Zinc-doped crystals that contain arsenic, substitution energy, change in volume per atom and maximum gap near the Fermi level

Calculated substitution energy, change in volume per atom and maximum gap near the Fermi level of 11 zinc-doped crystals that contain arsenic are given below. Method: PBE. Program: VASP.

```
crystal     crystal structure                                                                defect  substitution energy (eV)  change in volume (%)  max. gap near the Fermi level (eV)
Al7As4P3                   C2                                            Zn-doped, cell of 28 atoms                       1.4                 -0.06                               1.437
Al2AsP                   P3m1                                            Zn-doped, cell of 36 atoms                       1.3                 -0.15                               1.615
Al4As3P                 P-43m                                            Zn-doped, cell of 32 atoms                       1.2                 -0.08                               1.318
Al3Ga3AsP5                 Cm                                            Zn-doped, cell of 24 atoms                       1.2                 -0.27                               1.181
AlIn2AsP2                P3m1  Zn-doped, +1.5% biaxial strain in the (0001) plane, cell of 24 atoms                       1.2                 -0.34                               0.548
Al3GaAs3P                 R3m                                            Zn-doped, cell of 32 atoms                       0.9                 -0.13                               1.286
GaAlAs2                   R3m                                            Zn-doped, cell of 28 atoms                       0.8                 -0.19                               0.759
Al3SbAs2                 Imm2                                            Zn-doped, cell of 30 atoms                       0.8                 -0.25                               1.085
Ga3As2P                  P3m1                                            Zn-doped, cell of 24 atoms                       0.7                 -0.38                               0.454
AlInAs2                   R3m  Zn-doped, −1.2% biaxial strain in the (0001) plane, cell of 28 atoms                       0.3                 -0.43                               0.435
AlBAs2                    R3m                                            Zn-doped, cell of 28 atoms                      -1.2                  2.37                               0.702
```

- Of the crystals listed, Zn-doped Al2AsP has the largest maximum gap near the Fermi level and Zn-doped AlInAs2 the smallest.
- Substitution energy and maximum gap near the Fermi level tend to rise together: where substitution energy is higher, maximum gap near the Fermi level is mostly larger.
- The tendency does not hold for Zn-doped AlIn2AsP2 and Zn-doped Al3SbAs2. Although the substitution energy of Zn-doped AlIn2AsP2 (1.2 eV) is higher than that of Zn-doped Al3SbAs2 (0.8 eV), its maximum gap near the Fermi level (0.548 eV) is smaller than that of Zn-doped Al3SbAs2 (1.085 eV).
- Of the crystals listed, 7 contain phosphorus. Their mean maximum gap near the Fermi level is 1.120 eV, against 0.745 eV for the others.

The defects are neutral. Energies refer to atoms exchanged with the pure elements.